## Crystals of space group R-3 that contain tin: lattice parameter a, band gap and formation energy

Below are PW91 results for 8 crystals of space group R-3 that contain tin. The calculations were run in VASP and give the lattice parameter a, band gap and formation energy of each crystal.

```json
[
  {"crystal": "Cu5AgSn6", "a (Å)": 7.3373, "band gap (eV)": 0.000, "formation energy (eV/atom)": -0.006},
  {"crystal": "CoCu5Sn6", "a (Å)": 7.1317, "band gap (eV)": 0.000, "formation energy (eV/atom)": -0.036},
  {"crystal": "FeCu5Sn6", "a (Å)": 7.1707, "band gap (eV)": 0.000, "formation energy (eV/atom)": 0.007},
  {"crystal": "NiCu5Sn6", "a (Å)": 7.1668, "band gap (eV)": 0.000, "formation energy (eV/atom)": -0.070},
  {"crystal": "BaSnB2O6", "a (Å)": 5.0718, "band gap (eV)": 3.607, "formation energy (eV/atom)": -2.502},
  {"crystal": "MgSnB2O6", "a (Å)": 4.7618, "band gap (eV)": 3.626, "formation energy (eV/atom)": -2.401},
  {"crystal": "SrSnB2O6", "a (Å)": 4.9955, "band gap (eV)": 3.634, "formation energy (eV/atom)": -2.513},
  {"crystal": "CaSnB2O6", "a (Å)": 4.9115, "band gap (eV)": 3.729, "formation energy (eV/atom)": -2.522}
]
```

- The lattice parameter a of Cu5AgSn6 is the largest in this set, at 7.3373 Å. At the other end, MgSnB2O6 has a lattice parameter a of 4.7618 Å.
- Lattice parameter a and band gap tend to move in opposite directions. Where the lattice parameter a is larger, the band gap is usually smaller.
- SrSnB2O6 and MgSnB2O6 run against this trend. SrSnB2O6 has the larger lattice parameter a (4.9955 Å against 4.7618 Å). Yet its band gap is larger, at 3.634 eV against 3.626 eV.
- For MgSnB2O6 4.7618 Å, CaSnB2O6 4.9115 Å, SrSnB2O6 4.9955 Å, BaSnB2O6 5.0718 Å, the lattice parameter a increases monotonically. The only change along the series is one element descending its group.